The band gaps of 12 crystals of space group Pm that contain nitrogen were calculated with rSCAN, using VASP, and are collected in the table. Geometries were taken from a prior relaxation with PBEsol. Unlike the other quantities, the mean atomic mass is obtained from the formula rather than from the calculations.

```
crystal,band gap (eV),mean atomic mass (u)
MgGaInSnN4,0.9,48
Al6AsN5,0.0,26
Al2Ga2SbN3,0.0,45
Hf3Si3N8,2.6,52
AlGaIn2N4,1.2,48
Si5GeN8,4.7,23
SiGe5N8,3.1,36
Si3Ge3N8,3.8,30
Al2Ga2AsN3,0.0,39
MgGa2SnN4,1.3,42
Al2Ga2PN3,0.3,33
Si3C3N8,2.5,17
```

The mean atomic mass shows no systematic dependence on the band gap among these crystals. For the 3 crystals that contain germanium, the band gap averages 3.9 eV. The other crystals average 1.0 eV.